Listed below are 13 point defects in crystals that contain germanium together with their distance to the site's neighbours and change in volume per atom, as calculated with PET-OMAD-S in UPET.

\begin{tabular}{lrrrr}
\hline
crystal & crystal structure & defect & mean distance to neighbours (Å) & change in volume (\%) \\
\hline
Si7Ge4C3 & Imm2 & 14.3\% Ga & 2.0593 & 1.0 \\
SiGe & Imm2 & Sb-doped, cell of 32 atoms & 2.6014 & 1.7 \\
Si2Ge & Cm & 3.12\% P & 2.3553 & -0.3 \\
Si2GeN4 & R3m & Sb-doped, cell of 28 atoms & 1.9617 & 2.9 \\
Ti4Co7Ge6 & Im-3m & Si-doped, cell of 34 atoms & 2.2932 & -0.5 \\
Si3Ge4C & R3m & Al-doped, cell of 32 atoms & 2.3504 & 0.4 \\
GeSn & zinc blende & 25\% Al & 2.4966 & -4.7 \\
Si4Ge2C & Cm & 12.5\% Ga & 2.3592 & 0.0 \\
CdGeAs2 & Amm2 & Sb-doped, cell of 32 atoms & 2.7051 & 1.5 \\
Ga4GeO8 & C2/m & Sn-doped, cell of 26 atoms & 2.0787 & 3.9 \\
Si5Ge3 & Pm & Al-doped, cell of 32 atoms & 2.4326 & 0.9 \\
Nb5Ge3 & I4/mcm & 16.7\% Bi & 2.7963 & 4.3 \\
Ge11Sn5 & Pmm2 & Ga-doped, cell of 32 atoms & 2.4653 & -1.6 \\
\hline
\end{tabular}

In this table, the distance to the site's neighbours and the change in volume per atom show no clear relation to each other. The distance to the site's neighbours spans a range from 1.9617 Å for Sb-doped Si2GeN4 to 2.7963 Å for Nb5Ge3 with 16.7% Bi.